Below are mean nearest-neighbour distance and work function for 9 films with (001) faces. All numbers come from PBEsol calculations run in Quantum ESPRESSO.

\begin{tabular}{lrrrr}
\hline
crystal & crystal structure & film & mean nearest-neighbour distance (Å) & work function (eV) \\
\hline
ZrB12(001) & Fm-3m & 3.7 Å & 1.7468 & 5.974 \\
Cd3Cu2O5(001) & – & 12 Å, Cu at the surface & 2.1867 & 5.971 \\
WMo2(001) & Fmmm & 20.0 Å & 2.6838 & 4.670 \\
WSi2(001) & I4/mmm & 15.7 Å & 2.5678 & 4.526 \\
NiO(001) & rock salt & 4.1 Å & 2.0484 & 4.507 \\
Ag2W11(001) & – & 8 Å, Ag at the surface & 2.5777 & 4.386 \\
Pb(001) & fcc & 9.8 Å & 3.3603 & 4.115 \\
Mo(001) & – & 8 Å, Mo at the surface & 2.6347 & 4.071 \\
La(001) & fcc & 10.3 Å & 3.5448 & 2.811 \\
\hline
\end{tabular}

A larger work function tends to come with a smaller mean nearest-neighbour distance in this set. Not every pair fits. WMo2(001) has 4.670 eV for the work function and NiO(001) has 4.507 eV, but the mean nearest-neighbour distance of WMo2(001) (2.6838 Å) is larger than that of NiO(001) (2.0484 Å).

With work functions of 4.115 eV and 4.071 eV, Pb(001) and Mo(001) are close, but their mean nearest-neighbour distances of 3.3603 Å and 2.6347 Å are not. The work function ranges from 2.811 eV for La(001) to 5.974 eV for ZrB12(001).